**Calculated minimum direct gaps of crystals of two elements**

This table collects calculated minimum direct gaps for 10 crystals of two elements, obtained with G0W0@PBEsol in VASP. A prior relaxation with PBE provided the crystal structures for these calculations. Mean atomic masses are taken from the formulas, while all other values are calculated.

```
crystal  structure  mean atomic mass (u)  minimum direct gap (eV)
BaI2          Pnma                130.38                     5.08
RbI      CsCl type                106.18                     5.54
PtO2          Pnnm                 75.69                     1.44
HfO2      I4_1/amd                 70.16                     6.67
Si3Sn        P-4m2                 50.74                     0.88
SiGe          P3m1                 50.36                     1.11
SnO2      P4_2/mnm                 50.24                     1.93
SrF2      fluorite                 41.87                    10.11
Si11Ge          Cm                 31.80                     1.53
Li3P      P6_3/mmc                 12.95                     2.93
```

In this table, minimum direct gap and mean atomic mass show no clear relation. A mean minimum direct gap of 1.17 eV holds for the 3 crystals that contain silicon, and a mean of 4.81 eV for all others.